### The surface energy and density of states near the Fermi level of films with (001) faces that contain selenium, as calculated

All values in the table come from PBE calculations in VASP, and they cover the surface energy and density of states near the Fermi level of 12 films with (001) faces that contain selenium.

| crystal | crystal structure | film | surface energy (J/m²) | DOS within 0.2 eV of the Fermi level (states/eV per atom) |
|---|---|---|---|---|
| CdSe(001) | rock salt | 8.6 Å | 0.2 | 0.193 |
| PdSe2(001) | Pa-3 | 6.2 Å | 0.2 | 0.263 |
| CoSe2(001) | Pa-3 | 8.8 Å | 0.4 | 0.482 |
| NiAsSe(001) | P2_13 | 11.8 Å | 0.5 | 0.501 |
| PdTeSe(001) | C2/m | 11.5 Å | 0.4 | 0.521 |
| LaSe(001) | rock salt | 18.3 Å | 0.5 | 0.590 |
| CuSe2(001) | Pnnm | 9.5 Å | 0.3 | 0.594 |
| ScSe(001) | rock salt | 10.9 Å | 0.3 | 0.654 |
| Ta4InTe4Se4(001) | F-43m | 5.6 Å | 0.3 | 0.682 |
| Cr3Se4(001) | C2/m | 5.7 Å | 0.9 | 0.898 |
| FeCo2Se4(001) | C2/m | 5.4 Å | 0.6 | 1.113 |
| TiSe(001) | Pnma | 9.4 Å | 1.0 | 1.166 |

In terms of density of states near the Fermi level, the range runs from 0.193 states/eV per atom for CdSe(001) up to 1.166 states/eV per atom for TiSe(001). Broadly speaking, a crystal with a higher surface energy also has a higher density of states near the Fermi level, but the pattern is not strict. NiAsSe(001) and Ta4InTe4Se4(001) go the other way. The surface energy is 0.5 J/m² for NiAsSe(001) and 0.3 J/m² for Ta4InTe4Se4(001), so higher for NiAsSe(001), but the density of states near the Fermi level of NiAsSe(001) is lower, 0.501 states/eV per atom against 0.682 states/eV per atom. The same goes for CoSe2(001) compared with CuSe2(001). Its surface energy is higher, 0.4 J/m² versus 0.3 J/m², but its density of states near the Fermi level, at 0.482 states/eV per atom, is lower than the 0.594 states/eV per atom of CuSe2(001).